# Elastic constant C44, Debye temperature and mean nearest-neighbour distance of crystals with the cubic Laves structure

For 9 crystals with the cubic Laves structure, the elastic constant C44, Debye temperature and mean nearest-neighbour distance below were calculated with PBEsol using GPAW.

| crystal | C44 (GPa) | elastic Debye temperature (K) | mean nearest-neighbour distance (Å) |
|---|---|---|---|
| HfCd2 | 53.07 | 263.33 | 2.9287 |
| CaPd2 | 54.07 | 306.24 | 2.8483 |
| BaAl2 | 33.96 | 314.83 | 3.1484 |
| ZrMo2 | 67.33 | 337.56 | 2.8147 |
| YNi2 | 65.62 | 361.83 | 2.6429 |
| ZrZn2 | 59.97 | 366.62 | 2.7195 |
| SrAl2 | 41.42 | 394.41 | 3.0707 |
| HfAl2 | 92.62 | 459.95 | 2.7742 |
| CaAl2 | 45.44 | 506.43 | 2.9726 |

HfAl2 has the highest elastic constant C44 in the table (92.62 GPa), BaAl2 the lowest elastic constant C44 (33.96 GPa). The mean nearest-neighbour distance mostly falls as the elastic constant C44 rises, being smaller in crystals whose elastic constant C44 is higher. The tendency fails for ZrMo2 compared with ZrZn2: elastic constant C44 67.33 GPa against 59.97 GPa, yet mean nearest-neighbour distance 2.8147 Å against 2.7195 Å, so its mean nearest-neighbour distance is larger despite its higher elastic constant C44. The elastic constant C44 drops steadily as one element is replaced by the next heavier member of its group (CaAl2 45.44 GPa, SrAl2 41.42 GPa, BaAl2 33.96 GPa).